### Calculated density and volume per atom for crystals that contain oxygen

With LDA in CP2K, the density and volume per atom were calculated for 20 crystals that contain oxygen. The results are listed in the table.

| crystal | structure | density (g/cm³) | volume per atom (Å³) |
|---|---|---|---|
| Cd2Ag3BiO6 | C2/m | 7.72 | 15.294 |
| CdBiO3 | R3 | 8.66 | 14.164 |
| BiVO4 | I4_1/amd | 6.38 | 14.050 |
| In2Ge2O5 | P-3m1 | 6.47 | 12.966 |
| Ag2BiAsO6 | R3 | 7.73 | 12.794 |
| InCuSnO4 | Imma | 6.95 | 12.322 |
| SnO2 | P6_3mc | 6.81 | 12.243 |
| CdSnO3 | Cm | 7.59 | 12.217 |
| In2O3 | Pbcn | 7.57 | 12.173 |
| Zn5CdO6 | P3m1 | 6.10 | 12.142 |
| ZnO | P4_2/mnm | 5.61 | 12.043 |
| CaCO3 | R-3c | 2.82 | 11.778 |
| TiAlBi2O6 | Fm-3m | 8.76 | 11.165 |
| TiSnO4 | P-42_1m | 5.84 | 10.920 |
| Ca2TiVO6 | P4/mmm | 4.27 | 10.701 |
| Mg2TiSnO6 | R3 | 4.91 | 10.530 |
| Zn2Al2GaInO8 | C2/m | 5.75 | 10.250 |
| MgAlGaO4 | Imma | 4.48 | 9.803 |
| Mg2TiGeO6 | R3 | 4.50 | 9.779 |
| LaScAl2O6 | P4/mmm | 5.67 | 9.777 |

The density ranges from 2.82 g/cm³ for CaCO3 to 8.76 g/cm³ for TiAlBi2O6. A tendency is seen between volume per atom and density. Where the volume per atom is larger, the density is mostly higher too. One exception is BiVO4 compared with TiAlBi2O6: BiVO4 has the larger volume per atom of the two (14.050 Å³ against 11.165 Å³), yet its density is lower (6.38 g/cm³ against 8.76 g/cm³). To obtain the density, the mean atomic mass is divided by the volume per atom. In units of u and Å³, this quotient is multiplied by 1.6605, and the density is then given in g/cm³. Of these crystals, 5 contain bismuth. Their mean density is 7.85 g/cm³. For the others, it is 5.69 g/cm³.